The degree of spin polarisation near the Fermi level and volume per atom of crystals of four elements compared

Here we look at 12 crystals of four elements. Their degree of spin polarisation near the Fermi level and volume per atom, given in the table, come from calculations with PBE carried out in VASP 6.6.1.

```
crystal      structure  degree of spin polarisation (%)  volume per atom (Å³)
Al2CuPtRu2        P4mm                             1.88                  13.8
Zr3VCN3           Amm2                            11.13                  11.6
TiSnPbC           P3m1                            21.24                  21.6
Fe2Co4SiPb        R-3m                            25.66                  12.7
HfMnIn2Si2       P-3m1                            30.77                  18.5
CoNiCuSn        P2_1/m                            49.50                  13.5
Mn2Fe2Ni3Pd       Pmmm                            51.79                  12.5
InCo3AgBi        P-6m2                            64.06                  16.4
VTl2CS           P-6m2                            75.19                  20.5
Ca2TiRuO6         I4/m                            94.15                  11.6
ScMnAu2O4        P-3m1                            99.98                  13.5
V2AgSbO6            R3                           100.00                  13.2
```

The degree of spin polarisation near the Fermi level ranges from 1.88 % for Al2CuPtRu2 up to 100.00 % for V2AgSbO6. In this set of crystals, knowing the degree of spin polarisation near the Fermi level tells us little about the volume per atom. The 3 crystals that contain oxygen have a mean degree of spin polarisation near the Fermi level of 98.04 %, while the others average 36.80 %.

We should expect the volumes from PBE to be slightly too large and the densities correspondingly slightly too low.